Table of bulk modulus and longitudinal speed of sound for crystals with the zinc-blende structure

Below are calculated values of bulk modulus and longitudinal speed of sound for 10 crystals with the zinc-blende structure. All calculations used PBE+D3 in CP2K.

| crystal | bulk modulus (GPa) | longitudinal speed of sound (km/s) |
|---|---|---|
| LiBr | 22 | 3.19 |
| GaBi | 41 | 3.14 |
| InAs | 52 | 3.96 |
| CuBr | 54 | 3.61 |
| InP | 62 | 4.71 |
| AlAs | 70 | 5.84 |
| GaP | 78 | 5.99 |
| BAs | 131 | 7.63 |
| GeC | 175 | 8.09 |
| GaN | 177 | 7.26 |

Most crystals with a higher longitudinal speed of sound also show a higher bulk modulus. The tendency does not hold for LiBr and GaBi. Although LiBr has the higher longitudinal speed of sound, 3.19 km/s against 3.14 km/s, its bulk modulus of 22 GPa is lower than the 41 GPa of GaBi. The bulk modulus ranges from 22 GPa for LiBr to 177 GPa for GaN.